Minimum direct gaps for a set of crystals of space group Pm

The table below gives the minimum direct gaps of 15 crystals of space group Pm, calculated with LAK in VASP. All structures had first been relaxed with PBE, and the calculations were made on those. The mean atomic mass is simply derived from the formula and is not a calculated result.

<table>
<tr><th>crystal</th><th>minimum direct gap (eV)</th><th>mean atomic mass (u)</th></tr>
<tr><td>MgZnO2</td><td>2.35</td><td>30.4</td></tr>
<tr><td>Sc3GaN4</td><td>2.03</td><td>32.6</td></tr>
<tr><td>MgZn3O4</td><td>1.92</td><td>35.6</td></tr>
<tr><td>SiGe5N8</td><td>3.17</td><td>35.9</td></tr>
<tr><td>Si2Ge3SnN8</td><td>2.82</td><td>36.1</td></tr>
<tr><td>CaZn3O4</td><td>1.88</td><td>37.5</td></tr>
<tr><td>Y3Sc4InN8</td><td>1.09</td><td>42.1</td></tr>
<tr><td>Si5Ge3</td><td>0.80</td><td>44.8</td></tr>
<tr><td>HfWO5</td><td>1.16</td><td>63.2</td></tr>
<tr><td>Hf2GeN4</td><td>2.12</td><td>69.4</td></tr>
<tr><td>Si5Sn2Pb</td><td>0.57</td><td>73.1</td></tr>
<tr><td>Ge2TeS</td><td>0.22</td><td>76.2</td></tr>
<tr><td>AlGaIn2As4</td><td>0.71</td><td>78.3</td></tr>
<tr><td>AlIn3As3P</td><td>1.09</td><td>78.4</td></tr>
<tr><td>Sn2Pb2Te2SeS</td><td>0.64</td><td>127.3</td></tr>
</table>

The minimum direct gap ranges from 0.22 eV for Ge2TeS to 3.17 eV for SiGe5N8. The mean atomic mass and the minimum direct gap tend to move in opposite directions: crystals with a higher mean atomic mass mostly show a smaller minimum direct gap.

An exception can be seen in Si2Ge3SnN8, whose mean atomic mass (36.1 u) is higher than that of Sc3GaN4 (32.6 u), while its minimum direct gap (2.82 eV) is larger than that of Sc3GaN4 (2.03 eV). The mean atomic mass is 35.6 u for MgZn3O4 and 35.9 u for SiGe5N8, practically the same. The minimum direct gap, by contrast, is 1.92 eV and 3.17 eV respectively. The mean minimum direct gap is 2.25 eV for the 5 crystals that contain nitrogen, against 1.13 eV for the rest.